Computed outward shift of the neighbours and maximum shift of a host atom for a set of zinc vacancies in crystals that contain oxygen

In this example we consider 14 zinc vacancies in crystals that contain oxygen. For each of them the outward shift of the neighbours and maximum shift of a host atom were calculated at the PBEsol level using VASP, and the results are collected in the following table.

| crystal | crystal structure | defect | mean outward shift of neighbours (Å) | max. shift of a host atom (Å) |
|---|---|---|---|---|
| MgZn3O4 | P3m1 | Zn vacancy (site 6 of 6), cell of 47 atoms | 0.279 | 0.301 |
| MgZn4Cd3O8 | P3m1 | Zn vacancy (site 1 of 2), cell of 31 atoms | 0.253 | 0.296 |
| MgZn7O8 | Cm | Zn vacancy (site 1 of 5), cell of 31 atoms | 0.185 | 0.211 |
| HfZn2GeO6 | R3 | Zn vacancy (site 2 of 2), cell of 39 atoms | 0.158 | 0.174 |
| ZnCO3 | R-3c | Zn vacancy, cell of 39 atoms | 0.135 | 0.178 |
| TiZn2O4 | P4_322 | Zn vacancy (6-fold site), cell of 27 atoms | 0.107 | 0.153 |
| ZnGa2O4 | spinel | Zn vacancy, cell of 27 atoms | 0.105 | 0.109 |
| Zn2Sn3O8 | P6_3mc | Zn vacancy (4-fold site), cell of 25 atoms | 0.101 | 0.138 |
| Zn2SiO4 | I-42d | Zn vacancy, cell of 27 atoms | 0.100 | 0.116 |
| ZnAl2O4 | spinel | Zn vacancy, cell of 27 atoms | 0.089 | 0.092 |
| Zn4SiGeO8 | I-4 | Zn vacancy, cell of 27 atoms | 0.089 | 0.143 |
| Mg3Zn2O5 | R-3m | Zn vacancy, cell of 39 atoms | 0.083 | 0.100 |
| ZnCdSnO4 | Pmma | Zn vacancy, cell of 27 atoms | 0.081 | 0.127 |
| ZnGeO3 | R3c | Zn vacancy, cell of 39 atoms | 0.075 | 0.120 |

Among these crystals, the outward shift of the neighbours is largest for the Zn vacancy in MgZn3O4 and smallest for the Zn vacancy in ZnGeO3, with values of 0.279 Å and 0.075 Å respectively. In most cases, a crystal whose outward shift of the neighbours is larger also has a maximum shift of a host atom that is larger. The trend does not hold for the Zn vacancy in ZnGa2O4 and the Zn vacancy in Zn4SiGeO8. Although the outward shift of the neighbours of the Zn vacancy in ZnGa2O4 is larger (0.105 Å compared with 0.089 Å), its maximum shift of a host atom of 0.109 Å is smaller than the 0.143 Å of the Zn vacancy in Zn4SiGeO8. If we separate the 4 crystals that contain magnesium from the rest, we find an average outward shift of the neighbours of 0.200 Å for this group and 0.104 Å for the remaining crystals.